Elastic constant C33, elastic constant C13 and lattice parameter a in a set of crystals with the wurtzite structure

For 6 crystals with the wurtzite structure we calculated the elastic constant C33, elastic constant C13 and lattice parameter a with LAK, using VASP, and the results are collected in the following table.

| crystal | C33 (GPa) | C13 (GPa) | a (Å) |
|---|---|---|---|
| GaP | 241 | 33.7 | 3.89 |
| AlP | 192 | 40.4 | 3.88 |
| AlAs | 162 | 29.5 | 4.04 |
| InP | 143 | 34.7 | 4.22 |
| GaSb | 121 | 9.9 | 4.41 |
| AlSb | 116 | 21.4 | 4.42 |

The lattice parameter a spans from 3.88 Å for AlP to 4.42 Å for AlSb. As a rule of thumb for this table, the lattice parameter a is smaller in crystals whose elastic constant C33 is higher. GaP and AlP go against this. Although GaP has the higher elastic constant C33 of the two, 241 GPa against 192 GPa, its lattice parameter a is larger, 3.89 Å against 3.88 Å.